For 11 crystals that contain nitrogen, the table gives the minimum optical phonon frequency, maximum zone-centre phonon frequency without LO shift and transverse speed of sound. These are calculated values, obtained with PBEsol in the unnamed plane-wave code. Keep in mind that the mean atomic mass is simply worked out from the formula and is not an output of the calculations.

| crystal | structure | min. optical phonon at Γ (cm⁻¹) | max. phonon at Γ, no LO shift (cm⁻¹) | mean atomic mass (u) | transverse speed of sound (km/s) |
|---|---|---|---|---|---|
| AlWCN | P3m1 | 141.4 | 760.34 | 59 | 2.85 |
| Al5GaN6 | P31m | 201.4 | 719.20 | 24 | 5.57 |
| AlN | wurtzite | 235.0 | 712.41 | 20 | 6.05 |
| Sc3Al2InN6 | Cm | 137.7 | 701.28 | 32 | 5.25 |
| Zr3Ta5N8 | Amm2 | 114.8 | 670.63 | 81 | 3.93 |
| Ta3Nb2N5 | P-6m2 | 93.7 | 626.08 | 80 | 4.44 |
| NbMoN2 | P6_3/mmc | 142.0 | 624.50 | 54 | 5.32 |
| Ti3NbN4 | P4/mmm | 152.4 | 604.87 | 37 | 5.42 |
| Sc3In2N5 | Immm | 111.8 | 602.65 | 43 | 4.51 |
| YSc2In2N5 | R3m | 78.8 | 600.33 | 48 | 4.08 |
| Zr3HfN4 | Cmmm | 135.5 | 518.15 | 64 | 4.23 |

The highest transverse speed of sound in the table belongs to AlN, at 6.05 km/s. At the other end, AlWCN has the lowest transverse speed of sound, at 2.85 km/s. Crystals with a higher mean atomic mass tend to have a lower transverse speed of sound, though the trend has exceptions. Compare Ta3Nb2N5 with AlWCN. The mean atomic mass is 80 u for Ta3Nb2N5 and 59 u for AlWCN, so Ta3Nb2N5 has the higher mean atomic mass. Even so, its transverse speed of sound is higher: 4.44 km/s against 2.85 km/s.

Keep in mind that such calculations say nothing about whether each of these crystals can actually be made. Some are known only from calculations.